We calculated the net spin moments per atom of 8 crystals that contain manganese with BLYP, using VASP, and list them in the table. Before these calculations, the structures were relaxed with PBE, which is not the method used for the values themselves. The mean atomic mass in the table is not a result of the calculations but follows directly from the formula.

| crystal | structure | net moment per atom (μB) | mean atomic mass (u) |
|---|---|---|---|
| Sr2MnCoO5 | P4/mmm | 0.612 | 41.01 |
| Ti2NbMn3P6 | P-31m | 0.588 | 44.94 |
| NbMnP2 | P-3m1 | 0.480 | 52.45 |
| MnHI | P6_3/mmc | 1.637 | 60.95 |
| Mn2TeSe | P-6m2 | 0.000 | 79.11 |
| MnFe2Co7Pt2 | Pmm2 | 1.710 | 80.78 |
| CsMnAs2Te7 | C2 | 0.244 | 111.90 |
| MnPtSb | half-Heusler | 1.336 | 123.93 |

Of the crystals in the table, MnFe2Co7Pt2 has the largest net spin moment per atom, at 1.710 μB, while Mn2TeSe has the smallest, at 0.000 μB. Knowing the net spin moment per atom of one of these crystals tells us little about its mean atomic mass.